**The volume per atom, lattice parameter c and density of crystals with the wurtzite structure**

For 18 crystals with the wurtzite structure, the table gives the volume per atom, lattice parameter c and density as calculated with PET-OMat-S+D3(BJ). The calculations were run in UPET 0.3.1.

```
crystal,volume per atom (Å³),c (Å),density (g/cm³)
HgTe,35.179,7.5887,7.7
InSb,35.130,7.5862,5.6
MgTe,33.039,7.3772,3.8
CdSe,28.728,7.0695,5.5
InAs,28.606,7.0915,5.5
ZnTe,28.218,7.0602,5.7
MgSe,25.868,6.7542,3.3
GaAs,22.956,6.6049,5.2
AlAs,22.755,6.5628,3.7
ZnSe,22.684,6.5645,5.3
AlP,20.265,6.3108,2.4
GaP,20.201,6.3325,4.1
CdO,16.693,5.7504,6.4
BAs,13.639,5.5647,5.2
MgO,11.866,5.0391,2.8
AlN,10.403,4.9718,3.3
BeO,6.893,4.3850,3.0
BN,5.872,4.2018,3.5
```

In this table, a larger volume per atom mostly goes along with a larger lattice parameter c. One exception is CdSe compared with InAs: its volume per atom is larger, 28.728 Å³ against 28.606 Å³, but its lattice parameter c of 7.0695 Å is smaller than the 7.0915 Å of InAs. The two ends of the volume per atom column are HgTe, whose value of 35.179 Å³ is the largest, and BN, whose value of 5.872 Å³ is the smallest.